Computed Fermi velocity and density of states near the Fermi level of elemental crystals

Below are the Fermi velocity and density of states near the Fermi level of 6 elemental crystals, all calculated with PW91+SOC using Elk. Before these calculations, I relaxed the crystal structures with PBEsol.

```
crystal	mean Fermi velocity (×10⁵ m/s)	DOS within 0.2 eV of the Fermi level (states/eV per atom)
Mo (bcc)	7.95	0.62
Sr (bcc)	2.85	1.12
Hf (bcc)	3.87	1.80
Cu (fcc)	10.98	0.30
Sb (fcc)	13.87	0.68
Ba (bcc)	3.89	1.24
```

In this set, Hf has the highest density of states near the Fermi level and Cu the lowest density of states near the Fermi level, with values of 1.80 states/eV per atom and 0.30 states/eV per atom. The density of states near the Fermi level and the Fermi velocity tend to move in opposite directions in this set. Hf does not follow this: its density of states near the Fermi level is higher than that of Sr (1.80 states/eV per atom against 1.12 states/eV per atom), yet its Fermi velocity is higher (3.87 ×10⁵ m/s against 2.85 ×10⁵ m/s).